Results for crystals of four elements: density of states near the Fermi level and formation energy

In SIESTA, we ran PBEsol calculations on 9 crystals of four elements. The table holds the resulting density of states near the Fermi level and formation energy. The mean atomic mass in the table is not a result of the calculations. It follows directly from the chemical formula.

```
crystal      structure  DOS within 0.2 eV of the Fermi level (states/eV per atom)  formation energy (eV/atom)  mean atomic mass (u)
Cu3Sn2IN           R3m                                                      0.363                      0.2291                  81.3
RuMoCN           P-6m2                                                      0.685                      0.0524                  55.8
GeBi2Te2Se2       R-3m                                                      0.415                     −0.0534                 129.1
CuGe4Te3Se2         Cm                                                      0.375                     −0.0976                  89.5
TiWCN             P2/m                                                      0.507                     −0.8986                  64.4
VCr2MoN4          Pmm2                                                      0.511                     −1.0555                  38.4
LiLaRu2O6       P4/mmm                                                      0.696                     −1.7684                  44.4
NaLaRu2O6       P4/mmm                                                      0.692                     −1.8128                  46.0
BaY2PdO5          Immm                                                      0.478                     −2.6812                  55.7
```

If you compare the density of states near the Fermi level and the mean atomic mass column, you will see that a higher density of states near the Fermi level mostly goes with a lower mean atomic mass. GeBi2Te2Se2 and Cu3Sn2IN go against this tendency. The density of states near the Fermi level is 0.415 states/eV per atom for GeBi2Te2Se2 and 0.363 states/eV per atom for Cu3Sn2IN, so it is higher for GeBi2Te2Se2, but the mean atomic mass of GeBi2Te2Se2 is higher: 129.1 u compared with 81.3 u. The tendency is broken once more by NaLaRu2O6 and VCr2MoN4. Although the density of states near the Fermi level of NaLaRu2O6 is higher (0.692 states/eV per atom against 0.511 states/eV per atom), the mean atomic mass of NaLaRu2O6 is higher, with 46.0 u against 38.4 u. Averaged over the 3 crystals that contain ruthenium, the density of states near the Fermi level comes to 0.691 states/eV per atom. The other crystals average 0.442 states/eV per atom. The highest density of states near the Fermi level in the table belongs to LiLaRu2O6 and the lowest density of states near the Fermi level to Cu3Sn2IN.